Change in volume per atom and distance to the site's neighbours for a set of point defects in crystals that contain tellurium

Calculated values of change in volume per atom and distance to the site's neighbours are reported here for 6 point defects in crystals that contain tellurium. All calculations used r2SCAN+D3(BJ) as implemented in GPAW 26.7.0.

```
crystal,crystal structure,defect,change in volume (%),mean distance to neighbours (Å)
Pt3TeSe5,P3m1,20% P,-3.34,2.424
PtTeSe,P3m1,"Rh-doped, cell of 27 atoms",-0.36,2.572
GaTlTeSe,R3m,"Br-doped, cell of 28 atoms",0.29,2.691
HgTe,zinc blende,25% Bi,1.34,2.828
Te,P3_121,3.7% I,2.01,3.077
Bi5SbTe5Se4,P3m1,25% I,4.30,3.217
```

The distance to the site's neighbours ranges from 2.424 Å for Pt3TeSe5 with 20% P to 3.217 Å for Bi5SbTe5Se4 with 25% I. Distance to the site's neighbours and change in volume per atom place the crystals in the same order, with no exceptions.